Table of lattice parameter a and net spin moment per atom outside the frozen 4f shells for crystals of space group P4_2/nmc that contain carbon

For 8 crystals of space group P4_2/nmc that contain carbon, the table reports the lattice parameter a and net spin moment per atom outside the frozen 4f shells as calculated with PBE in VASP.

```
crystal,a (Å),"net moment per atom, without frozen 4f (μB)"
HoFe4C4,4.85,0.13
ErFe4C4,4.84,0.11
TbNi4C4,4.88,0.07
HoNi4C4,4.86,0.07
SmCo4C4,4.86,0.00
ErMn4C4,4.87,0.00
TmFe4C4,4.83,0.00
TmMn4C4,4.87,0.00
```

TbNi4C4 shows the largest lattice parameter a in the table, at 4.88 Å, while TmFe4C4 shows the smallest lattice parameter a, at 4.83 Å. The lattice parameter a and the net spin moment per atom outside the frozen 4f shells show no clear relation in this table.